The table gives band gap on the k-point mesh and net spin moment per atom of 10 crystals that contain vanadium. These are calculated values, obtained with r2SCAN in VASP 6.6.1. The crystal structures were relaxed beforehand with PBE+U. Gaps under 0.1 eV are given as zero. Unlike the other columns, mean atomic mass is not a calculated value. It is set by the formula.

| crystal | gap on the k-point mesh (eV) | net moment per atom (μB) | mean atomic mass (u) |
|---|---|---|---|
| CaV3O6 (R3m) | 0.0 | 0.500 | 28.89 |
| V3FeAg2O10 (Pm) | 0.0 | 0.312 | 36.53 |
| La2VNiO6 (P2_1/c) | 0.6 | 0.300 | 48.34 |
| VSO4F (Pnma) | 0.6 | 0.286 | 23.71 |
| Li2V3NiO10 (Pm) | 0.5 | 0.188 | 24.09 |
| Ca5VNi2O10 (I4/mmm) | 0.0 | 0.167 | 29.37 |
| K2VGe3O9 (P6_3/m) | 0.6 | 0.000 | 32.73 |
| BaV2O6 (C222) | 3.0 | 0.000 | 37.25 |
| Li4VO4F (Cc) | 4.1 | 0.000 | 16.17 |
| LiVTl2F6 (C2/c) | 1.0 | 0.000 | 58.06 |

For crystals that contain lithium (3 of them), the average net spin moment per atom is 0.063 μB. For the others it is 0.224 μB. In most cases, a larger net spin moment per atom goes with a smaller band gap on the k-point mesh. An exception: La2VNiO6 has a larger net spin moment per atom than Ca5VNi2O10 (0.300 μB, 0.167 μB), but a larger band gap on the k-point mesh (0.6 eV, 0.0 eV).